We calculated the volume per atom and density for 13 crystals that contain platinum and collected the results in the table below. The method was PET-MAD-S 1.6, and the program was UPET. We did not calculate the mean atomic mass. It came straight from the formula of each crystal.

| crystal | volume per atom (Å³) | mean atomic mass (u) | density (g/cm³) |
|---|---|---|---|
| PtSn3S8 (R-3m) | 22.99 | 67.3 | 4.9 |
| NiPd2PtSi4 (Pm) | 14.16 | 72.4 | 8.5 |
| Al7NiPt2Ru4 (P4mm) | 13.35 | 74.4 | 9.3 |
| NiPtSiGe (Pmn2_1) | 14.30 | 88.6 | 10.3 |
| LiPt (P2_13) | 13.32 | 101.0 | 12.6 |
| TaPtSi2 (Pmn2_1) | 15.84 | 108.0 | 11.3 |
| Al2PtIr (Heusler) | 14.00 | 110.3 | 13.1 |
| PtSi (NiAs type) | 15.83 | 111.6 | 11.7 |
| Cu3Pt2 (R-3m) | 13.32 | 116.2 | 14.5 |
| NbPtRu2 (P4/mmm) | 14.77 | 122.5 | 13.8 |
| CdPd2Pt (C2/m) | 16.01 | 130.1 | 13.5 |
| PtRh (R-3m) | 14.56 | 149.0 | 17.0 |
| Pt4GePb (P-6m2) | 16.92 | 176.7 | 17.3 |

Next we compared the mean atomic mass with the density. Crystals with a higher mean atomic mass mostly had a higher density as well, though not in every case. The trend did not hold for every pair. CdPd2Pt had the higher mean atomic mass (130.1 u against 116.2 u), yet its density (13.5 g/cm³) was lower than that of Cu3Pt2 (14.5 g/cm³). We found that CdPd2Pt had both the heavier atoms and the lower density. The extra room its atoms took up accounted for this: the volume per atom was 16.01 Å³, compared with 13.32 Å³ for Cu3Pt2. Dividing mean atomic mass by volume per atom gives density, so the volume difference decided the result. We split the table into two groups. The 3 crystals that contain nickel had a mean density of 9.4 g/cm³, and the rest had a mean of 13.0 g/cm³.